**Calculated density, maximum zone-centre phonon frequency without LO shift and minimum optical phonon frequency of crystals that contain germanium**

This table holds calculated values of the density, maximum zone-centre phonon frequency without LO shift and minimum optical phonon frequency for 6 crystals that contain germanium, obtained with RPBE in VASP 6.6.1.

| crystal | structure | density (g/cm³) | max. phonon at Γ, no LO shift (cm⁻¹) | min. optical phonon at Γ (cm⁻¹) |
|---|---|---|---|---|
| Ge2SnO6 | C222 | 3.5 | 948.13 | −112.7 |
| SiGe3 | P-3m1 | 4.3 | 374.31 | 54.5 |
| SiGe7 | Pmm2 | 4.6 | 362.51 | 72.2 |
| SiGeSn2 | P3m1 | 4.7 | 319.50 | 43.1 |
| MoGe2 | I4/mmm | 8.5 | 251.86 | 179.3 |
| CoGe | P2_13 | 8.6 | 277.54 | 129.0 |

CoGe has the highest density in the table, 8.6 g/cm³, and Ge2SnO6 has the lowest, 3.5 g/cm³. Crystals with a higher density tend to have a lower maximum zone-centre phonon frequency without LO shift, though the relation is not strict.

An exception is CoGe: its density of 8.6 g/cm³ is higher than that of MoGe2 (8.5 g/cm³), while its maximum zone-centre phonon frequency without LO shift of 277.54 cm⁻¹ is higher than that of MoGe2 (251.86 cm⁻¹). Splitting the table, we find a mean density of 4.5 g/cm³ for the 3 crystals that contain silicon and of 6.9 g/cm³ for the rest.

We give imaginary frequencies with a negative sign in the table. A structure with such a frequency is not stable in the form shown.